Crystals that contain aluminium: volume per atom, density and minimum direct gap

Listed below are the volume per atom, density and minimum direct gap of 19 crystals that contain aluminium, as calculated with r2SCAN in GPAW. No calculation is needed for the mean atomic mass, which follows from the formula alone.

\begin{tabular}{lrrrrr}
\hline
crystal & structure & volume per atom (Å³) & mean atomic mass (u) & density (g/cm³) & minimum direct gap (eV) \\
\hline
LuYAl2O6 & R32 & 10.03 & 41 & 6.850 & 5.98 \\
AlGaO3 & R32 & 9.20 & 29 & 5.225 & 4.93 \\
LuScAl2O6 & P2\_1/c & 11.09 & 37 & 5.540 & 3.73 \\
Al3Ga3WO12 & R3 & 9.59 & 35 & 6.070 & 3.59 \\
GaAlN2 & R-3m & 8.88 & 31 & 5.828 & 3.49 \\
LaAl2BiO6 & R32 & 10.91 & 50 & 7.581 & 3.25 \\
YScAlN3 & P3m1 & 11.40 & 34 & 4.925 & 1.96 \\
Al3As2P & Imm2 & 22.12 & 44 & 3.275 & 1.96 \\
ScAlIn2N4 & Cm & 13.87 & 45 & 5.351 & 1.83 \\
YAlAs2 & P3m1 & 28.20 & 66 & 3.912 & 1.76 \\
AlAgSe2 & I-42d & 24.68 & 73 & 4.924 & 1.76 \\
Al2BAsP2 & Imm2 & 18.13 & 34 & 3.078 & 1.73 \\
Sr3AlAs3 & Cmce & 28.87 & 74 & 4.228 & 1.32 \\
Al3SbP2 & P3m1 & 23.27 & 44 & 3.147 & 1.24 \\
AlGaIn6S8 & Amm2 & 25.61 & 65 & 4.223 & 1.06 \\
SrTiAl2O6 & P4/mmm & 9.88 & 29 & 4.799 & 1.02 \\
Al2BiSb & R3m & 30.74 & 96 & 5.196 & 0.90 \\
AlGa2P2N & Imm2 & 16.88 & 40 & 3.973 & 0.75 \\
AlGa4InSb6 & P3m1 & 29.80 & 96 & 5.345 & 0.19 \\
\hline
\end{tabular}

Crystals with a larger volume per atom mostly have a higher mean atomic mass as well, though the rule does not hold for every pair. Against this tendency, Al2BAsP2 has a larger volume per atom than LaAl2BiO6 (18.13 Å³ against 10.91 Å³) but a lower mean atomic mass (34 u against 50 u). These results say nothing about whether each crystal can be made. A number of them exist only on paper.